Calculated density, formation energy and minimum optical phonon frequency for crystals that contain iodine

We calculated the density, formation energy and minimum optical phonon frequency of 10 crystals that contain iodine with PBEsol, using the unnamed code. The results are collected in the table.

```
crystal	structure	density (g/cm³)	formation energy (eV/atom)	min. optical phonon at Γ (cm⁻¹)
KAl4IO6	P6/mmm	2.5	-2.24	-89.8
Mg2AsI	P3m1	3.3	-0.64	41.5
RbKPb2I6	P4/mmm	4.4	-1.07	-48.3
NaTlSn2I6	P4/mmm	4.5	-0.69	-79.1
KTlPb2I6	P4/mmm	4.9	-0.83	-50.3
RbTlPb2I6	P4/mmm	5.1	-0.86	-38.5
AlI3O9	P6_3	5.1	-0.96	75.2
Zn2PI	P-6m2	5.9	-0.14	11.3
BaBiIO2	Cmcm	6.9	-1.95	55.5
Th2PIO2	P4mm	8.6	-2.59	65.2
```

The highest density in the table was found for Th2PIO2, at 8.6 g/cm³. The lowest density was that of KAl4IO6, at 2.5 g/cm³. In most cases, the crystals with the higher density also showed the higher minimum optical phonon frequency.

KTlPb2I6 and Mg2AsI went against the tendency. The density was higher for KTlPb2I6 (4.9 g/cm³) than for Mg2AsI (3.3 g/cm³), while the minimum optical phonon frequency of KTlPb2I6 (-50.3 cm⁻¹) was lower than that of Mg2AsI (41.5 cm⁻¹). Likewise, BaBiIO2 had a higher density than AlI3O9, 6.9 g/cm³ as opposed to 5.1 g/cm³, while the minimum optical phonon frequency of BaBiIO2 was lower than that of AlI3O9, 55.5 cm⁻¹ as opposed to 75.2 cm⁻¹. Averaged over the 3 crystals that contain potassium, the density was 3.9 g/cm³. For the remaining crystals the mean was 5.6 g/cm³.

We recorded imaginary phonon frequencies as negative numbers in the table. Any such value indicated that the structure was not stable as it stood.